## Crystals that contain fluorine: band gap, degree of spin polarisation near the Fermi level, mean nearest-neighbour distance and net spin moment per atom

We begin with a table of 6 crystals that contain fluorine and their band gap, degree of spin polarisation near the Fermi level, mean nearest-neighbour distance and net spin moment per atom. The values come from calculations with PBE, carried out in Quantum ESPRESSO.

```json
[
  {"crystal": "V2HF", "structure": "P-4m2", "band gap (eV)": 0.00, "degree of spin polarisation (%)": 24.34, "mean nearest-neighbour distance (Å)": 1.8237, "net moment per atom (μB)": 0.553},
  {"crystal": "K2CoAgF6", "structure": "Fm-3m", "band gap (eV)": 0.00, "degree of spin polarisation (%)": 71.02, "mean nearest-neighbour distance (Å)": 2.2132, "net moment per atom (μB)": 0.346},
  {"crystal": "CsLiCuF4", "structure": "P4/mmm", "band gap (eV)": 0.00, "degree of spin polarisation (%)": 97.47, "mean nearest-neighbour distance (Å)": 2.1804, "net moment per atom (μB)": 0.143},
  {"crystal": "Rb2TiAgF6", "structure": "Fm-3m", "band gap (eV)": 0.00, "degree of spin polarisation (%)": 97.73, "mean nearest-neighbour distance (Å)": 2.2697, "net moment per atom (μB)": 0.099},
  {"crystal": "CrCuF4", "structure": "Cmmm", "band gap (eV)": 0.00, "degree of spin polarisation (%)": 99.01, "mean nearest-neighbour distance (Å)": 1.9876, "net moment per atom (μB)": 0.500},
  {"crystal": "CsLiCoF4", "structure": "P4/mmm", "band gap (eV)": 0.00, "degree of spin polarisation (%)": 100.00, "mean nearest-neighbour distance (Å)": 2.1952, "net moment per atom (μB)": 0.429}
]
```

Of all the crystals listed, Rb2TiAgF6 has the largest mean nearest-neighbour distance, at 2.2697 Å. The smallest mean nearest-neighbour distance belongs to V2HF, at 1.8237 Å. Crystals with a larger net spin moment per atom tend to have a smaller mean nearest-neighbour distance. An exception is K2CoAgF6. Its net spin moment per atom (0.346 μB) is larger than that of CsLiCuF4 (0.143 μB), while its mean nearest-neighbour distance (2.2132 Å) is larger than that of CsLiCuF4 (2.1804 Å).